### Results for crystals that contain hafnium: mean nearest-neighbour distance, shear modulus and Poisson's ratio

The table lists mean nearest-neighbour distance, shear modulus and Poisson's ratio for 9 crystals that contain hafnium. All values were calculated with SevenNet-0+D3(BJ) in SevenNet.

| crystal | mean nearest-neighbour distance (Å) | shear modulus (GPa) | Poisson's ratio |
|---|---|---|---|
| Hf2Ti2Br3N4Cl (Pm) | 2.2232 | 24.8 | 0.26 |
| Hf3TiSe8 (P1) | 2.6185 | 26.0 | 0.31 |
| HfTiBrN2Cl (Pm) | 2.2094 | 24.8 | 0.25 |
| HfTiPb2O6 (Amm2) | 2.0324 | 39.1 | 0.36 |
| HfTi2VO8 (Cm) | 1.8824 | 45.9 | 0.37 |
| ZrHfGe2O8 (I-4) | 1.8475 | 83.0 | 0.33 |
| HfTiCl8 (P-1) | 2.3251 | 7.0 | 0.27 |
| ZrHfCl8 (P2) | 2.3967 | 6.2 | 0.27 |
| Zr3HfO8 (C2/c) | 2.0761 | 55.2 | 0.35 |

For HfTi2VO8 the Poisson's ratio is 0.37, the highest value here. For HfTiBrN2Cl it is 0.25, the lowest value. A higher Poisson's ratio tends to go with a higher shear modulus. This is a tendency, not a strict rule. An exception: ZrHfCl8 has a higher Poisson's ratio than HfTiBrN2Cl (0.27 against 0.25), yet its shear modulus of 6.2 GPa is lower than the 24.8 GPa of HfTiBrN2Cl. Another case is HfTiPb2O6 compared with ZrHfGe2O8. HfTiPb2O6 has the higher Poisson's ratio of the two, 0.36, while ZrHfGe2O8 has 0.33. However, the shear modulus of HfTiPb2O6 is 39.1 GPa, which is lower than the value for ZrHfGe2O8, 83.0 GPa. Averaged over the 4 crystals that contain chlorine, the Poisson's ratio is 0.26. Over the remaining crystals it is 0.34.

The calculations say nothing about whether each crystal can be made. Some of them exist only on paper.